Mean nearest-neighbour distance and formation energy of crystals of space group Pnma

For 14 crystals of space group Pnma I computed mean nearest-neighbour distance and formation energy at the PET-OMat-S level in UPET. The table gives the values.

\begin{tabular}{lrr}
\hline
crystal & mean nearest-neighbour distance (Å) & formation energy (eV/atom) \\
\hline
YNi & 2.69 & -0.4430 \\
Ni2Ge & 2.39 & -0.3035 \\
ZrRuP & 2.52 & -1.1361 \\
FeAs & 2.31 & -0.1989 \\
ZrAs2 & 2.74 & -0.8303 \\
CsBaBr3 & 3.33 & -2.1832 \\
TaTlS3 & 2.52 & -0.8057 \\
CoWP & 2.25 & -0.4474 \\
CuBiS2 & 2.39 & -0.2855 \\
Pd2Ge & 2.51 & -0.5218 \\
Ca2In & 3.30 & -0.3733 \\
AgTe & 2.83 & -0.0648 \\
ScNiP & 2.43 & -1.1960 \\
Ni2P & 2.22 & -0.4950 \\
\hline
\end{tabular}

Comparing the mean nearest-neighbour distance with the formation energy, I find no consistent pattern. I obtain almost equal mean nearest-neighbour distances for CsBaBr3 and Ca2In, 3.33 Å and 3.30 Å, yet a formation energy of -2.1832 eV/atom for CsBaBr3 and -0.3733 eV/atom for Ca2In. I find the highest formation energy for AgTe (-0.0648 eV/atom) and the lowest for CsBaBr3 (-2.1832 eV/atom).